Crystals with the cubic Laves structure: transverse speed of sound, melting point and bulk modulus

The table lists the transverse speed of sound, melting point and bulk modulus of 8 crystals with the cubic Laves structure, which we calculate with PBEsol in VASP. A machine-learned potential gave a first melting point, which was then corrected to PBEsol.

```
crystal  transverse speed of sound (km/s)  melting point (K)  bulk modulus (GPa)
YAl2                                3.995               1793               84.35
CaAl2                               4.254               1433               59.27
ZrMo2                               2.610               2121              202.73
ZrZn2                               2.766               1392              117.32
MgCu2                               2.861               1167              104.90
ScAl2                               4.890               1634               92.74
HfZn2                               2.407               1341              124.78
LaAl2                               3.153               1668               71.78
```

ZrMo2 has the highest bulk modulus in the table (202.73 GPa), and CaAl2 has the lowest bulk modulus (59.27 GPa). Crystals with a higher transverse speed of sound tend to have a lower bulk modulus, although the trend is not strict. ScAl2 departs from this trend: its transverse speed of sound is higher than that of LaAl2 (4.890 km/s against 3.153 km/s), yet its bulk modulus is higher (92.74 GPa against 71.78 GPa). The mean bulk modulus is 77.03 GPa among the 4 crystals that contain aluminium and 137.43 GPa among the others. Along ScAl2 92.74 GPa, YAl2 84.35 GPa, LaAl2 71.78 GPa, one element descends its group and the bulk modulus falls with each step.